**Elemental crystals: density and mean nearest-neighbour distance**

The table lists the density and mean nearest-neighbour distance of 12 elemental crystals. All values were calculated with vdW-DF-cx in VASP.

```
crystal        density (g/cm³)  mean nearest-neighbour distance (Å)
Se (P3_221)              5.411                                 2.46
C (diamond)              3.517                                 1.54
In (fcc)                 7.339                                 3.32
Nb (bcc)                 8.658                                 2.85
Nb (Fddd)                8.629                                 2.73
Te (P3_121)              6.541                                 2.92
Nb (fcc)                 8.486                                 2.95
Ti (bcc)                 4.810                                 2.78
Au (bcc)                19.031                                 2.82
W (bcc)                 19.475                                 2.73
Au (P6_3/mmc)           19.056                                 2.88
Mo (bcc)                10.359                                 2.71
```

The mean nearest-neighbour distance of In is the largest in this set, at 3.32 Å. At the other end, C has a mean nearest-neighbour distance of 1.54 Å. No clear trend links the density to the mean nearest-neighbour distance here.